A table of effective hole mass and lattice parameter c for crystals of space group P2/c that contain oxygen

Here we have 13 crystals of space group P2/c that contain oxygen. For each one the table gives the effective hole mass and lattice parameter c. These are calculated values, from PBEsol runs in VASP 6.6.1.

| crystal | hole mass (mₑ) | c (Å) |
|---|---|---|
| TaBi2SbO8 | 0.990 | 6.2634 |
| TaNbBi2O8 | 0.687 | 6.2534 |
| TaBi2AsO8 | 0.976 | 6.1926 |
| TaVBi2O8 | 0.783 | 6.1808 |
| TaBi2PO8 | 1.203 | 6.1399 |
| Hf2SiGeO8 | 2.460 | 5.5797 |
| YTaO4 | 1.855 | 5.2867 |
| YNbO4 | 1.715 | 5.2807 |
| LuNbO4 | 1.656 | 5.2287 |
| LuTaO4 | 1.901 | 5.1977 |
| TaInO4 | 1.981 | 5.1693 |
| MgNb2O6 | 3.136 | 5.0752 |
| AlAgMo2O8 | 2.163 | 4.8481 |

The effective hole mass and the lattice parameter c tend to move in opposite directions in this table. A crystal with a larger effective hole mass will most often have a smaller lattice parameter c. A few may break the pattern. Here is a case that breaks the rule. Hf2SiGeO8 has an effective hole mass of 2.460 mₑ, LuNbO4 one of 1.656 mₑ. So the effective hole mass is larger for Hf2SiGeO8. Its lattice parameter c is 5.5797 Å, though, and that is larger than 5.2287 Å for LuNbO4. Split the table in two. The 5 crystals that contain bismuth have a mean effective hole mass of 0.928 mₑ. The others have a mean of 2.108 mₑ.